This table holds the mean nearest-neighbour distance and formation energy of 18 crystals that contain titanium, calculated with PBEsol in VASP 6.6.1.

```
crystal,structure,mean nearest-neighbour distance (Å),formation energy (eV/atom)
TiSiO4,Ima2,1.6811,-2.942
ScTiInSiO7,P1,1.7837,-2.851
TiGeO3,Amm2,1.8540,-2.284
TiH2,fluorite,1.8948,-0.593
CaTiO3,R3c,1.9701,-3.273
ZrTiO4,P2_1,1.9861,-3.325
Ti2Nb3VN6,P3m1,2.1217,-1.455
ZrTi2N3,C2/m,2.1290,-1.909
HfTiMo2N4,Pmm2,2.1350,-1.214
TiNbMo2N4,P3m1,2.1400,-1.049
Ti8SeC2S,C222,2.1481,-0.535
Ti2Nb2CN3,Pmmm,2.1483,-1.416
ZrTiS4,P2_1/m,2.4659,-1.409
TiSi,zinc blende,2.4771,0.676
TiSe2,P4_2/nmc,2.5475,-0.789
TiNiIrRu,P4mm,2.5482,-0.194
Ti2TaPdSi4,Pmmm,2.5548,-0.467
Hf2TiTaSi4,Pmmm,2.6183,-0.484
```

Sorting by formation energy roughly sorts by mean nearest-neighbour distance too, since higher formation energies tend to come with larger mean nearest-neighbour distances. I note TiH2 against Ti2Nb2CN3 as an exception: the formation energy is -0.593 eV/atom vs. -1.416 eV/atom, so the formation energy of TiH2 is higher, while its mean nearest-neighbour distance, 1.8948 Å, is smaller than the 2.1483 Å I get for Ti2Nb2CN3.

TiSi has the highest formation energy in the table, 0.676 eV/atom, and ZrTiO4 has the lowest formation energy, -3.325 eV/atom. Taking only the 5 crystals that contain oxygen, I get a mean formation energy of -2.935 eV/atom, against -0.834 eV/atom for all other entries.